### Crystals of four elements and their calculated mean nearest-neighbour distance, elastic constant C13 and Debye temperature

Calculations with PBEsol in VASP provide the mean nearest-neighbour distance, elastic constant C13 and Debye temperature of the 14 crystals of four elements compiled below.

```
crystal     structure  mean nearest-neighbour distance (Å)  C13 (GPa)  elastic Debye temperature (K)
Mg4SiGeO8        P3m1                               1.8083         64                            641
Cs2MgS2O6        R-3m                               1.8723         15                            301
BaSrMn2F12       R-3m                               1.9216         36                            338
ScAl2InN4        P4mm                               2.0146        136                            771
ScAlIn2O6      P4/mmm                               2.0294        109                            464
AlSnBrN2        I-4m2                               2.0310         86                            451
SrCaTi2O6      P4/mmm                               2.0942        102                            723
YSc2GaN4       I4/mmm                               2.1751        135                            692
Zr2HfNbN4       P-6m2                               2.2302        162                            616
Al2CuAgS4       I-42m                               2.3016         71                            332
Al2GaAsP2        P3m1                               2.3797         42                            437
GaIn2As2P        P3m1                               2.4925         34                            277
TiTaAlRu         P4mm                               2.6866        132                            355
SnPbTeSe          R3m                               3.0470         39                            213
```

For the majority of entries, a higher Debye temperature is accompanied by a higher elastic constant C13. Comparing Mg4SiGeO8 with TiTaAlRu gives a counterexample. The Debye temperature of Mg4SiGeO8 (641 K) exceeds that of TiTaAlRu (355 K), while the elastic constant C13 of Mg4SiGeO8 (64 GPa) is lower than that of TiTaAlRu (132 GPa). Likewise, SrCaTi2O6 has a higher Debye temperature than Zr2HfNbN4 (723 K and 616 K, respectively), while the elastic constant C13 of SrCaTi2O6 (102 GPa) is lower than that of Zr2HfNbN4 (162 GPa). Among the entries, the highest Debye temperature belongs to ScAl2InN4, at 771 K, and the lowest to SnPbTeSe, at 213 K.